The surface energy, work function and mean nearest-neighbour distance shown for these 14 films with (0001) faces are calculated values, obtained with r2SCAN in VASP 6.6.1.

| crystal | crystal structure | film | surface energy (J/m²) | work function (eV) | mean nearest-neighbour distance (Å) |
|---|---|---|---|---|---|
| AlRh3(0001) | P6_3/mmc | 4.3 Å | 2.0 | 4.80 | 2.58 |
| Ti3N2(0001) | R-3c | 7.2 Å | 3.1 | 4.67 | 1.98 |
| ZnAg3(0001) | P6_3/mmc | 11.6 Å | 0.9 | 4.64 | 2.83 |
| Ag(0001) | P6_3/mmc | 11.7 Å | 0.9 | 4.43 | 2.90 |
| Sb(0001) | R-3m | 7.4 Å | 0.2 | 4.33 | 2.93 |
| Te(0001) | P3_121 | 4.0 Å | 0.4 | 4.26 | 2.59 |
| LiZn3(0001) | P6_3/mmc | 8.6 Å | 0.9 | 4.22 | 2.69 |
| Al(0001) | P6_3/mmc | 4.7 Å | 0.8 | 4.19 | 2.81 |
| MoSi2(0001) | P6_222 | 11.0 Å | 2.1 | 4.12 | 2.50 |
| NbSi2(0001) | P6_422 | 6.6 Å | 2.4 | 4.08 | 2.59 |
| ScCd3(0001) | P6_3/mmc | 4.8 Å | 0.9 | 4.06 | 2.97 |
| NbMo3(0001) | R-3m | 3.7 Å | 3.0 | 3.81 | 2.46 |
| BaSn3(0001) | P6_3/mmc | 5.4 Å | 0.4 | 2.87 | 3.19 |
| Mg2PtSn(0001) | P6_3/mmc | 8.4 Å | 0.9 | 2.62 | 2.71 |

As a rule, though not without exceptions, the mean nearest-neighbour distance is smaller where the surface energy is higher. ZnAg3(0001) and Te(0001) do not fit the pattern. The surface energy of ZnAg3(0001), 0.9 J/m², is higher than that of Te(0001), 0.4 J/m², but its mean nearest-neighbour distance is larger: 2.83 Å versus 2.59 Å. Ti3N2(0001) has the smallest mean nearest-neighbour distance in the set, 1.98 Å, while that of BaSn3(0001) is the largest, at 3.19 Å.